**Computed volume per atom and density of crystals of space group Fmm2**

For 9 crystals of space group Fmm2, the volume per atom and density were calculated with r2SCAN using VASP, and the results are collected in the table. No calculation was needed for the mean atomic mass, which followed from the formula.

```
crystal      volume per atom (Å³)  mean atomic mass (u)  density (g/cm³)
Hf4TaNb2VN8                 10.90                    78            11.84
W3Si4Ge2                    13.97                    90            10.69
Ta2Nb2W                     17.54                   146            13.85
Au12Sn3Sb                   19.32                   178            15.26
Zr3HfGa2                    20.12                    99             8.14
Na4P3C4N                    21.11                    21             1.62
AlIn3As2P2                  25.54                    73             4.74
CsRbPt3S4                   26.52                   104             6.48
Cu2HgSnTe4                  30.30                   120             6.55
```

Crystals with a higher density mostly had a smaller volume per atom. Against this tendency, Cu2HgSnTe4 had a higher density than Na4P3C4N (6.55 g/cm³ against 1.62 g/cm³) but a volume per atom that was larger (30.30 Å³ against 21.11 Å³). The higher density of Cu2HgSnTe4 came from its heavier atoms. Their mean mass was 120 u, compared with 21 u for Na4P3C4N, and this outweighed the larger volume per atom of Cu2HgSnTe4. In this set, the volume per atom was largest for Cu2HgSnTe4, with 30.30 Å³, and smallest for Hf4TaNb2VN8, with 10.90 Å³.